**Mean nearest-neighbour distance and surface energy for films with (110) faces**

Listed below are 13 films with (110) faces with their mean nearest-neighbour distance and surface energy. All values were calculated with PET-MAD-S 1.6, using UPET 0.3.1.

| crystal | crystal structure | film | mean nearest-neighbour distance (Å) | surface energy (J/m²) |
|---|---|---|---|---|
| TlBr(110) | rock salt | 9.3 Å | 3.13 | 0.1 |
| Pb4TeSe2S(110) | P4mm | 15.4 Å | 2.89 | 0.2 |
| Ra(110) | bcc | 17.9 Å | 4.60 | 0.2 |
| NaCl(110) | rock salt | 16.1 Å | 2.75 | 0.4 |
| TiSnS4(110) | Imma | 10.0 Å | 2.39 | 0.4 |
| InP(110) | zinc blende | 8.4 Å | 2.53 | 0.7 |
| ReTe2(110) | Pa-3 | 4.6 Å | 2.63 | 0.8 |
| TaNbC2(110) | P4/mmm | 9.0 Å | 2.14 | 1.4 |
| CoSi2(110) | fluorite | 5.6 Å | 2.27 | 1.8 |
| BP(110) | zinc blende | 14.4 Å | 1.94 | 2.1 |
| NbC(110) | zinc blende | 5.1 Å | 2.03 | 2.2 |
| MgSiN2(110) | I-42d | 8.2 Å | 1.78 | 2.2 |
| TiTaRu2(110) | P4/mmm | 6.6 Å | 2.65 | 2.5 |

The surface energy ranges from 0.1 J/m² for TlBr(110) to 2.5 J/m² for TiTaRu2(110). Crystals with a higher surface energy mostly have a smaller mean nearest-neighbour distance. TiTaRu2(110) goes against this. Its surface energy is higher than that of TaNbC2(110) (2.5 J/m² against 1.4 J/m²), yet its mean nearest-neighbour distance is larger (2.65 Å against 2.14 Å).